**Summary of densities of states near the Fermi level for crystals of space group Pmm2 that contain tin**

For 9 crystals of space group Pmm2 that contain tin we calculated the densities of states near the Fermi level with SCAN in VASP. The values are set out in the following table. Structural relaxation was carried out separately, with PBEsol, prior to these calculations. The mean atomic mass is derived from the formula, not from the calculations.

```
crystal     mean atomic mass (u)  DOS within 0.2 eV of the Fermi level (states/eV per atom)
InNi3Au3Sn                   125                                                       0.57
Cu3Pd3Sn2                     93                                                       0.33
InCo3Au3Sn                   125                                                       0.43
CuAg5Sn2                     105                                                       0.25
Ni3Pd3Sn2                     92                                                       0.53
Ag3Pd3Sn2                    110                                                       0.35
Ag2AuSn                      133                                                       0.27
AlCu6Sn                       66                                                       0.27
InAg5SnSb                    112                                                       0.27
```

No clear trend links mean atomic mass with density of states near the Fermi level across these crystals. Averaged over the 4 crystals that contain silver, the density of states near the Fermi level is 0.29 states/eV per atom. For the others the mean is 0.43 states/eV per atom.